Below we give the densities for 12 crystals of space group P-6m2, as calculated with LDA in GPAW. Unlike the other columns, the mean atomic mass is not a calculated result. It follows from the formula alone.

```
crystal    mean atomic mass (u)  density (g/cm³)
OsRe7                       187             21.9
TiAl2Ag                      52              5.6
InAuTe2                     142              7.3
TaW2N3                       98             16.3
Ti4AlGeC2                    39              5.0
Ti2TaSiC2                    55              7.7
Al2B2As3P                    41              4.1
Al2SeS                       41              3.1
Au2SnBi                     180             12.8
BAs                          43              4.0
Ag3Ge                        99             10.1
Mg3BiAs2P                    66              3.9
```

The highest density belongs to OsRe7 (21.9 g/cm³) and the lowest density to Al2SeS (3.1 g/cm³). A higher mean atomic mass mostly goes with a higher density in this set. The trend does not hold for Mg3BiAs2P and Ti4AlGeC2. Although the mean atomic mass of Mg3BiAs2P is higher (66 u against 39 u), its density is lower (3.9 g/cm³ against 5.0 g/cm³). Mg3BiAs2P contains heavier atoms than Ti4AlGeC2 yet has the lower density. The reason is the space each atom occupies, 28.290 Å³ for Mg3BiAs2P against 13.000 Å³ for Ti4AlGeC2, because density is the mean atomic mass divided by this volume. The 4 crystals that contain aluminium have a mean density of 4.5 g/cm³, and the remaining ones a mean density of 10.5 g/cm³.